Calculated band gap and electronic permittivity for crystals that contain aluminium

We calculated band gap and electronic permittivity for 6 crystals that contain aluminium. The method was PBE+D3(BJ) and the program was Quantum ESPRESSO. The results are collected in the table below. Before these calculations, each structure had been relaxed with PBEsol. The mean atomic mass is not a calculated result. It follows directly from the formula of each crystal. As a rule, a band gap from PBE+D3(BJ) is smaller than the measured band gap.

| crystal | band gap (eV) | mean atomic mass (u) | electronic relative permittivity |
|---|---|---|---|
| AlN (NiAs type) | 4.817 | 20.49 | 5.28 |
| AlN (wurtzite) | 4.165 | 20.49 | 4.52 |
| AlN (rock salt) | 4.546 | 20.49 | 5.14 |
| AlN (zinc blende) | 3.309 | 20.49 | 4.60 |
| AlP (zinc blende) | 1.595 | 28.98 | 8.12 |
| Al3As2P (P3m1) | 1.375 | 43.63 | 8.95 |

For most crystals here, the band gap and the mean atomic mass change in opposite directions. A larger band gap usually comes with a lower mean atomic mass. For the band gap, the two ends of the range are AlN (NiAs type) and Al3As2P. AlN (NiAs type) sits at the top with 4.817 eV, and Al3As2P sits at the bottom with 1.375 eV.